We used VASP with HSE12s to calculate the band gaps of 9 crystals that contain arsenic. The table shows the values. We took the structures from earlier relaxations with r2SCAN. Unlike the other columns, the mean atomic mass comes from the formula, not from the calculations.

| crystal | mean atomic mass (u) | band gap (eV) |
|---|---|---|
| Ga2In2Sb3As (R3m) | 101.2 | 0.000 |
| BeSn2PbAs4 (I-4) | 94.2 | 0.000 |
| In3AsP2 (Imm2) | 80.2 | 1.063 |
| ZnBeSn2As4 (I-4) | 76.4 | 1.219 |
| Cu3AsSe4 (P-43m) | 72.7 | 0.000 |
| Ga2In2AsP3 (R3m) | 67.1 | 1.374 |
| AlBSbAs (R3m) | 58.6 | 0.000 |
| Ga3AsP2 (Imm2) | 57.7 | 2.112 |
| Al4SbAs3 (Amm2) | 56.8 | 1.446 |

Crystals that contain phosphorus (3 of them) have a mean band gap of 1.516 eV, compared with 0.444 eV for the others. There is a tendency for the mean atomic mass to decrease as the band gap increases. For ZnBeSn2As4 and AlBSbAs the order is not as expected. ZnBeSn2As4 has a larger band gap (1.219 eV against 0.000 eV) and a higher mean atomic mass (76.4 u against 58.6 u).

These calculations do not show whether all of these crystals can be made. Some exist only on paper.